### Notes on Poisson's ratio and maximum zone-centre phonon frequency without LO shift in crystals of space group P4_2/mmc

Calculated Poisson's ratio and maximum zone-centre phonon frequency without LO shift for 6 crystals of space group P4_2/mmc (r2SCAN, the unnamed code). Mean atomic mass comes straight from the formula, not from the calculations.

\begin{tabular}{lrrr}
\hline
crystal & Poisson's ratio & max. phonon at Γ, no LO shift (cm⁻¹) & mean atomic mass (u) \\
\hline
NiO & 0.3664 & 704.9 & 37.3 \\
CuO & 0.4306 & 536.7 & 39.8 \\
NiSe & 0.4165 & 313.2 & 68.8 \\
PtSe & 0.4005 & 286.0 & 137.0 \\
TaW3 & 0.3291 & 248.8 & 183.1 \\
ReW3 & 0.3138 & 238.7 & 184.4 \\
\hline
\end{tabular}

In crystals whose mean atomic mass is higher, the Poisson's ratio is mostly lower. Against the trend, NiSe has a Poisson's ratio of 0.4165, higher than the 0.3664 of NiO, even though its mean atomic mass of 68.8 u is higher than the 37.3 u of NiO. CuO has the highest Poisson's ratio, at 0.4306. ReW3 has the lowest, at 0.3138.